## Table of densities of states near the Fermi level for crystals that contain titanium

We ran HSE06 calculations in VASP on 9 crystals that contain titanium, and the table shows the resulting densities of states near the Fermi level. Before these calculations, all structures were relaxed with r2SCAN. Note on the columns: the mean atomic mass follows from the formula alone and does not depend on the calculations.

| crystal | structure | mean atomic mass (u) | DOS within 0.2 eV of the Fermi level (states/eV per atom) |
|---|---|---|---|
| TiRu | CsCl type | 74.5 | 0.15 |
| TiTe | WC type | 87.7 | 0.17 |
| Zr2Ti2C3N | R-3m | 41.0 | 0.17 |
| ZrTi3Si3Ge | Pm | 49.0 | 0.24 |
| HfTiMo2N2 | Pm | 74.4 | 0.31 |
| TiPdSi | P-62m | 60.8 | 0.34 |
| Ti3Pd5 | P4/mmm | 84.5 | 0.36 |
| Ti2RuMo2 | I4/mmm | 77.7 | 0.37 |
| TiWSiC | R3m | 68.0 | 0.57 |

Looking at the density of states near the Fermi level, the values span from 0.15 states/eV per atom for TiRu to 0.57 states/eV per atom for TiWSiC. No clear trend links the mean atomic mass to the density of states near the Fermi level in the data shown here. If we separate out the 3 crystals that contain silicon, their mean density of states near the Fermi level is 0.38 states/eV per atom, against 0.26 states/eV per atom for the remainder of the table.